For 8 crystals that contain hafnium, the table gives band gaps as calculated with WC in GPAW. The crystal structures come from an earlier relaxation with r2SCAN. The mean atomic mass follows directly from each formula.

| crystal | band gap (eV) | mean atomic mass (u) |
|---|---|---|
| HfSnO4 (I4_1/amd) | 2.5 | 60 |
| Zr3HfN4 (Pm-3m) | 0.0 | 64 |
| HfTa5Ge3C3 (P3m1) | 0.0 | 111 |
| Ba3Zr2HfO9 (P4/mmm) | 3.2 | 61 |
| HfTaCu2 (P-6m2) | 0.0 | 122 |
| Hf2N2O (I4/mmm) | 1.8 | 80 |
| HfTaSiC (R3m) | 0.0 | 100 |
| HfTiO4 (Pmc2_1) | 2.8 | 48 |

- As a rule, where the band gap is larger, the mean atomic mass is lower.
- Against this tendency, Ba3Zr2HfO9 has a larger band gap than HfSnO4 (3.2 eV against 2.5 eV) and yet a higher mean atomic mass (61 u against 60 u).
- The 4 crystals that contain oxygen have a mean band gap of 2.6 eV, the others one of 0.0 eV.

Band gaps calculated with WC are usually smaller than measured ones.